## Formation energy and elastic constant C12 of crystals of space group I4mm: calculated values

Below, 10 crystals of space group I4mm are listed together with their formation energy and elastic constant C12, which were obtained from MACE-MPA-0 calculations in MACE.

\begin{tabular}{lrr}
\hline
crystal & formation energy (eV/atom) & C12 (GPa) \\
\hline
Zr2HfCN2 & -1.5473 & 169.0 \\
TiSnPb2O6 & -1.9857 & 48.5 \\
YScInN3 & -1.0860 & 68.3 \\
Sr3NbGaO7 & -2.7963 & 73.0 \\
VCoCu & -0.0087 & 185.9 \\
Hf3VCN3 & -1.4460 & 153.9 \\
Hf3TiCN3 & -1.6459 & 156.9 \\
BaGaNi2Si & -0.4355 & 7.1 \\
SrPI & -0.7927 & 32.4 \\
HfWSi & -0.2558 & 178.1 \\
\hline
\end{tabular}

The values show no evident connection between the elastic constant C12 and the formation energy. The elastic constant C12 ranges from 7.1 GPa for BaGaNi2Si to 185.9 GPa for VCoCu.